## Films that contain aluminium compared by work function, mean nearest-neighbour distance and surface energy

For 10 films that contain aluminium, the work function, mean nearest-neighbour distance and surface energy were calculated with PBEsol, using the unnamed code. The results are collected in the table that follows.

| crystal | crystal structure | film | work function (eV) | mean nearest-neighbour distance (Å) | surface energy (J/m²) |
|---|---|---|---|---|---|
| Al5CoRu4(110) | P4/mmm | 4.2 Å | 4.75 | 2.495 | 2.6 |
| ZnAlIr4B4(110) | C2/m | 8.5 Å | 4.90 | 2.158 | 2.7 |
| V2AlC(10-10) | P6_3/mmc | 5.0 Å | 4.33 | 2.142 | 3.1 |
| MgAl5(010) | C2/m | 4.4 Å | 4.07 | 2.812 | 1.0 |
| Al2RhOs(110) | Heusler | 16.9 Å | 4.97 | 2.562 | 2.6 |
| AlAs(001) | rock salt | 7.9 Å | 4.85 | 2.571 | 0.6 |
| Al5Fe3(110) | P4/mmm | 8.3 Å | 4.63 | 2.443 | 2.1 |
| AlCoAg(100) | I4mm | 8.7 Å | 4.19 | 2.457 | 1.9 |
| ThLuAl6(11-20) | P-6m2 | 9.4 Å | 3.82 | 2.805 | 1.5 |
| MnAl2Si(10-10) | P6_3/mmc | 10.3 Å | 4.51 | 2.444 | 2.3 |

The mean nearest-neighbour distance ranges from 2.142 Å for V2AlC(10-10) to 2.812 Å for MgAl5(010). The table points to an inverse tendency: the mean nearest-neighbour distance mostly declines as the surface energy grows. The tendency does not hold everywhere. For Al5CoRu4(110), the surface energy is 2.6 J/m², above the 2.1 J/m² of Al5Fe3(110), but the mean nearest-neighbour distance of Al5CoRu4(110), 2.495 Å, is larger than that of Al5Fe3(110), 2.443 Å.